The minimum direct gap, electron affinity and ionisation energy of films that contain sulfur

Set out below are the minimum direct gap, electron affinity and ionisation energy of 8 films that contain sulfur. Every value was calculated with GPAW, using PW91. The crystal structures had previously been relaxed with PBE.

| crystal | crystal structure | film | minimum direct gap (eV) | electron affinity (eV) | ionisation energy (eV) |
|---|---|---|---|---|---|
| AgBiS2(11-20) | R-3m | 8.1 Å | 1.04 | 3.8 | 4.84 |
| Mg2TeS(010) | Cm | 8.7 Å | 2.35 | 3.5 | 5.81 |
| CdZnS2(10-10) | P6_3mc | 6.9 Å | 1.48 | 4.4 | 5.92 |
| MgZn3Se2S2(11-20) | P3m1 | 10.0 Å | 2.15 | 3.8 | 5.94 |
| CdS(11-20) | wurtzite | 10.5 Å | 1.66 | 4.5 | 6.12 |
| ZnCdSeS(11-20) | P3m1 | 4.1 Å | 2.65 | 3.5 | 6.17 |
| AgGaS2(110) | I-42d | 4.1 Å | 2.60 | 3.9 | 6.35 |
| Mg2SeS(11-20) | P3m1 | 12.5 Å | 2.99 | 3.4 | 6.37 |

A larger minimum direct gap tends to accompany a higher ionisation energy in this table. Compare Mg2TeS(010) with CdS(11-20). With 2.35 eV against 1.66 eV, Mg2TeS(010) has a larger minimum direct gap, yet its ionisation energy of 5.81 eV is lower than the 6.12 eV of CdS(11-20). The minimum direct gap is largest for Mg2SeS(11-20), with 2.99 eV, and smallest for AgBiS2(11-20), with 1.04 eV.